# Calculated formation energy, mean nearest-neighbour distance and density of crystals of space group P-6m2

The formation energy, mean nearest-neighbour distance and density given here for 16 crystals of space group P-6m2 are calculated values (PBE+D3(BJ), VASP). Values of the mean atomic mass were obtained from the formula, not from the calculations.

| crystal | formation energy (eV/atom) | mean nearest-neighbour distance (Å) | density (g/cm³) | mean atomic mass (u) |
|---|---|---|---|---|
| Al4B4AsP3N4 | −0.3908 | 1.8290 | 2.731 | 23.44 |
| ScB7P8 | 0.2744 | 1.9026 | 2.423 | 23.03 |
| ZnCuS2 | −0.3119 | 2.2475 | 4.308 | 48.26 |
| VW2MoS8 | −0.9733 | 2.3884 | 6.228 | 64.25 |
| VMoSe2S2 | −0.8369 | 2.4363 | 5.613 | 61.49 |
| GaSe | −0.5573 | 2.4599 | 5.056 | 74.35 |
| TiReSe4 | −0.5663 | 2.5342 | 7.507 | 91.66 |
| NbSnS4 | −0.6670 | 2.5368 | 4.701 | 56.64 |
| TiWSe4 | −0.7589 | 2.5434 | 7.426 | 91.27 |
| HfWSe4 | −0.7927 | 2.6050 | 8.579 | 113.04 |
| ZrWSe4 | −0.8010 | 2.6146 | 7.438 | 98.49 |
| ZrSeS | −1.3284 | 2.6400 | 4.888 | 67.42 |
| TaSnSe4 | −0.4173 | 2.6755 | 7.484 | 102.59 |
| ScIn2Bi2As | −0.1117 | 2.7451 | 6.130 | 127.91 |
| TaSbI | −0.0284 | 2.8463 | 9.400 | 143.20 |
| TaBi2SbI2 | 0.1224 | 3.0736 | 9.478 | 162.41 |

The density ranges from 2.423 g/cm³ for ScB7P8 to 9.478 g/cm³ for TaBi2SbI2. For most pairs of crystals in the table, the one with the higher mean atomic mass also has the higher density. One deviation concerns ScIn2Bi2As and TiReSe4: with 127.91 u against 91.66 u, ScIn2Bi2As has the higher mean atomic mass, yet its density, 6.130 g/cm³, is lower than the 7.507 g/cm³ of TiReSe4. Since density is mean atomic mass over volume per atom, ScIn2Bi2As is less dense than TiReSe4 despite its heavier atoms: they take up more room (34.7 Å³ against 20.3 Å³). Along TiWSe4 7.426 g/cm³, ZrWSe4 7.438 g/cm³, HfWSe4 8.579 g/cm³, where only one element changes, going down its group, the density increases monotonically. A mean density of 8.787 g/cm³ is found for the 3 crystals that contain tantalum, and one of 5.618 g/cm³ for the rest.